Silver-doped crystals that contain sulfur: substitution energy and maximum gap near the Fermi level

Below are the substitution energy and maximum gap near the Fermi level of 10 silver-doped crystals that contain sulfur. They were calculated with VASP 6.6.1, using r2SCAN.

\begin{tabular}{lrrrr}
\hline
crystal & crystal structure & defect & substitution energy (eV) & max. gap near the Fermi level (eV) \\
\hline
MgS & P6\_3mc & Ag-doped, cell of 32 atoms & 4.168 & 3.23 \\
ZnS & R3m & Ag-doped, cell of 30 atoms & 2.626 & 2.43 \\
Mg7ZnS8 & Cmmm & Ag-doped, cell of 48 atoms & 4.105 & 1.76 \\
Zn2GaCuS4 & I-42m & Ag-doped, cell of 32 atoms & 2.119 & 1.74 \\
MgHgS2 & Cm & Ag-doped, cell of 32 atoms & 4.002 & 1.30 \\
ZnCd3Se2S2 & P3m1 & Ag-doped, cell of 32 atoms & 1.967 & 1.21 \\
Zn2Cd2HgS5 & R3m & Ag-doped, cell of 40 atoms & 2.357 & 1.09 \\
GaCd2CuS4 & I-42m & Ag-doped, cell of 40 atoms & 0.185 & 0.99 \\
CuSbS2 & Pnma & Ag-doped, cell of 32 atoms & 0.952 & 0.75 \\
Cd4Te2SeS & R3m & Ag-doped, cell of 32 atoms & 1.677 & 0.68 \\
\hline
\end{tabular}

Crystals with a larger maximum gap near the Fermi level mostly had a higher substitution energy as well. Ag-doped GaCd2CuS4 and Ag-doped Cd4Te2SeS did not follow this tendency. Ag-doped GaCd2CuS4 had the larger maximum gap near the Fermi level of the two (0.99 eV against 0.68 eV), but its substitution energy of 0.185 eV was lower than the 1.677 eV of Ag-doped Cd4Te2SeS. The 3 crystals that contain magnesium had a mean substitution energy of 4.092 eV, the others one of 1.698 eV. Ag-doped MgS had the highest substitution energy in the table (4.168 eV), and Ag-doped GaCd2CuS4 had the lowest substitution energy (0.185 eV). Only neutral defects were considered, with energies for atoms exchanged with the pure elements.